We ran PBE calculations in GPAW on 10 crystals that contain molybdenum, and what you see in the table are the resulting net spin moments per atom. One thing to keep in mind: the structures were relaxed beforehand with a different method, rev-vdW-DF2. The mean atomic mass column is just worked out from the formula of each crystal.

| crystal | structure | net moment per atom (μB) | mean atomic mass (u) |
|---|---|---|---|
| MoPI | P-6m2 | 0.32 | 85 |
| VMoSe4 | P-6m2 | 0.15 | 77 |
| VMoTe4 | P-6m2 | 0.14 | 110 |
| V2Mo2Se7S | P3m1 | 0.14 | 73 |
| VMoTeSe3 | P3m1 | 0.14 | 85 |
| V2WMoTe8 | P3m1 | 0.13 | 117 |
| VMoS4 | P-6m2 | 0.13 | 46 |
| VMo3Te8 | P-6m2 | 0.08 | 113 |
| ReMoS4 | P-6m2 | 0.08 | 68 |
| TiMo3Te3S5 | P3m1 | 0.00 | 73 |

Among these crystals, MoPI has the largest net spin moment per atom, 0.32 μB, while TiMo3Te3S5 has the smallest, 0.00 μB. So here the mean atomic mass doesn't follow the net spin moment per atom in any obvious way.

Now follow one series down a group of the periodic table: VMoS4 0.13 μB, VMoSe4 0.15 μB, VMoTe4 0.14 μB. Here the net spin moment per atom doesn't move in one direction all the way. For the net spin moment per atom, the 4 crystals that contain sulfur give a mean of 0.09 μB, and all the others a mean of 0.16 μB.